**Calculated mean nearest-neighbour distance and density of crystals that contain oxygen**

The table below lists the mean nearest-neighbour distance and density of 15 crystals that contain oxygen, calculated with SevenNet-0 in SevenNet 0.13.0. The mean atomic mass is not a product of the calculations. It is fixed by the chemical formula.

| crystal | structure | mean nearest-neighbour distance (Å) | density (g/cm³) | mean atomic mass (u) |
|---|---|---|---|---|
| Si2GeSnO8 | P-4m2 | 1.65 | 2.49 | 31.3 |
| Al2O3 | C2/m | 1.80 | 3.51 | 20.4 |
| MgSiSnO5 | Amm2 | 1.89 | 4.51 | 31.4 |
| TiAl3O6 | R3 | 1.90 | 4.02 | 22.5 |
| Mg4As2O9 | P-3 | 1.90 | 4.25 | 26.1 |
| AlIn2Cu3O6 | C2/m | 1.92 | 5.82 | 45.3 |
| MnGeO3 | R-3 | 1.95 | 5.34 | 35.1 |
| ScNbO4 | Cmc2_1 | 1.96 | 4.21 | 33.6 |
| ScZn3InO6 | R3m | 2.02 | 5.29 | 41.1 |
| Mg5CdO6 | P-6m2 | 2.08 | 3.69 | 27.5 |
| LaGaO3 | R-3c | 2.09 | 7.01 | 51.3 |
| K3TaNb2O9 | P4mm | 2.12 | 5.16 | 41.9 |
| Sr2HfTiO6 | P4/mbm | 2.13 | 6.33 | 49.8 |
| ZrHfS3O | Amm2 | 2.32 | 5.33 | 63.6 |
| Ca2Eu2As2O | I4/mmm | 2.65 | 5.43 | 78.6 |

A higher density generally goes together with a higher mean atomic mass in this table. Comparing TiAl3O6 with Si2GeSnO8 gives a counterexample. The density is higher for TiAl3O6 (4.02 g/cm³ against 2.49 g/cm³), while the mean atomic mass is lower (22.5 u against 31.3 u). Although the atoms of Si2GeSnO8 are heavier, it is the less dense of the two because they occupy more room: the volume per atom is 20.89 Å³ for Si2GeSnO8 against 9.29 Å³ for TiAl3O6. Although the density is almost identical for MnGeO3 and ZrHfS3O, at 5.34 g/cm³ and 5.33 g/cm³, their mean atomic mass differs markedly: 35.1 u against 63.6 u. The density ranges from 2.49 g/cm³ for Si2GeSnO8 to 7.01 g/cm³ for LaGaO3.